For 13 crystals with the Heusler structure, the table reports the formation energy and Poisson's ratio. These are calculated values: VASP 6.6.1 was used with LDA throughout.

<table>
<tr><th>crystal</th><th>formation energy (eV/atom)</th><th>Poisson's ratio</th></tr>
<tr><td>LiIr2Si</td><td>-0.7336</td><td>0.2724</td></tr>
<tr><td>Al2CuIr</td><td>-0.5984</td><td>0.3782</td></tr>
<tr><td>LiGa2Ir</td><td>-0.5438</td><td>0.3683</td></tr>
<tr><td>Li2AuPd</td><td>-0.5088</td><td>0.3562</td></tr>
<tr><td>MnCo2Si</td><td>-0.4260</td><td>0.3020</td></tr>
<tr><td>Li2AgSn</td><td>-0.3564</td><td>0.3195</td></tr>
<tr><td>Li2AgPd</td><td>-0.3296</td><td>0.3770</td></tr>
<tr><td>Ti2AlMo</td><td>-0.3292</td><td>0.3752</td></tr>
<tr><td>Li2AlAg</td><td>-0.1922</td><td>0.3019</td></tr>
<tr><td>AlNi2W</td><td>-0.1846</td><td>0.3950</td></tr>
<tr><td>Ni2AuSn</td><td>-0.1737</td><td>0.4187</td></tr>
<tr><td>Ni2AgSn</td><td>-0.1110</td><td>0.4014</td></tr>
<tr><td>Ti2MnCr</td><td>-0.0981</td><td>0.4126</td></tr>
</table>

Of all crystals in the table, Ti2MnCr has the highest formation energy (-0.0981 eV/atom) and LiIr2Si the lowest (-0.7336 eV/atom). There is a tendency, with some exceptions, for the Poisson's ratio to be higher in crystals where the formation energy is higher. Not every pair follows the trend. Li2AlAg, whose formation energy is higher than that of Al2CuIr (-0.1922 eV/atom versus -0.5984 eV/atom), has a Poisson's ratio of 0.3019, which is lower than the 0.3782 found for Al2CuIr. Averaged over the 3 crystals that contain iridium, the formation energy is -0.6253 eV/atom. For the remaining crystals the mean is -0.2710 eV/atom.